The static permittivity, minimum direct gap and electronic permittivity shown here were calculated for 6 crystals with the zinc-blende structure with VASP 6.6.1 at the AM05 level.

```
crystal,static relative permittivity,minimum direct gap (eV),electronic relative permittivity
BN,6.9,8.8,4.623
BeS,7.3,5.6,5.348
SiC,10.4,4.4,7.048
MgS,6.7,3.4,4.040
BAs,9.9,3.2,9.798
BSb,11.9,2.7,11.198
```

Crystals with larger minimum direct gaps mostly have lower electronic permittivities. The trend does not always hold. BeS has a larger minimum direct gap than MgS (5.6 eV against 3.4 eV), yet its electronic permittivity is higher: 5.348 compared with 4.040. BN has the largest minimum direct gap in the table (8.8 eV), and BSb has the smallest minimum direct gap (2.7 eV).